The table below lists the surface energy and band gap of 13 films with (11-20) faces that contain antimony, which I calculated with PBEsol in Quantum ESPRESSO.

```json
[
  {"crystal": "CaSb2O6(11-20)", "crystal structure": "P-31m", "film": "5.3 Å", "surface energy (J/m²)": 1.29, "band gap (eV)": 1.9},
  {"crystal": "AlIn2Sb2P(11-20)", "crystal structure": "P3m1", "film": "4.4 Å", "surface energy (J/m²)": 0.35, "band gap (eV)": 1.5},
  {"crystal": "AlIn2Sb3(11-20)", "crystal structure": "P3m1", "film": "4.5 Å", "surface energy (J/m²)": 0.41, "band gap (eV)": 1.2},
  {"crystal": "GaBSb2(11-20)", "crystal structure": "R3m", "film": "4.0 Å", "surface energy (J/m²)": 0.49, "band gap (eV)": 0.9},
  {"crystal": "Al4GaSb2P3(11-20)", "crystal structure": "R3m", "film": "8.1 Å", "surface energy (J/m²)": 0.63, "band gap (eV)": 0.8},
  {"crystal": "InBSbP(11-20)", "crystal structure": "P3m1", "film": "7.8 Å", "surface energy (J/m²)": 0.52, "band gap (eV)": 0.8},
  {"crystal": "Al2Ga3Sb2As3(11-20)", "crystal structure": "R3m", "film": "8.3 Å", "surface energy (J/m²)": 0.60, "band gap (eV)": 0.8},
  {"crystal": "Ga2InBiSb2(11-20)", "crystal structure": "P3m1", "film": "8.9 Å", "surface energy (J/m²)": 0.44, "band gap (eV)": 0.4},
  {"crystal": "GaIn4Sb3As2(11-20)", "crystal structure": "R3m", "film": "6.7 Å", "surface energy (J/m²)": 0.49, "band gap (eV)": 0.2},
  {"crystal": "Ga4InSb5(11-20)", "crystal structure": "R3m", "film": "6.6 Å", "surface energy (J/m²)": 0.53, "band gap (eV)": 0.0},
  {"crystal": "GaSbP6(11-20)", "crystal structure": "R3m", "film": "18.2 Å", "surface energy (J/m²)": 0.43, "band gap (eV)": 0.0},
  {"crystal": "AlNi2AuSb2(11-20)", "crystal structure": "R3m", "film": "8.3 Å", "surface energy (J/m²)": 1.05, "band gap (eV)": 0.0},
  {"crystal": "AlInSbN(11-20)", "crystal structure": "P3m1", "film": "9.7 Å", "surface energy (J/m²)": 0.20, "band gap (eV)": 0.0}
]
```

InBSbP(11-20) and Ga4InSb5(11-20) have nearly the same surface energy (0.52 J/m² and 0.53 J/m²), but their band gap differs clearly: 0.8 eV against 0.0 eV. I can make out no clear relation between surface energy and band gap in this table.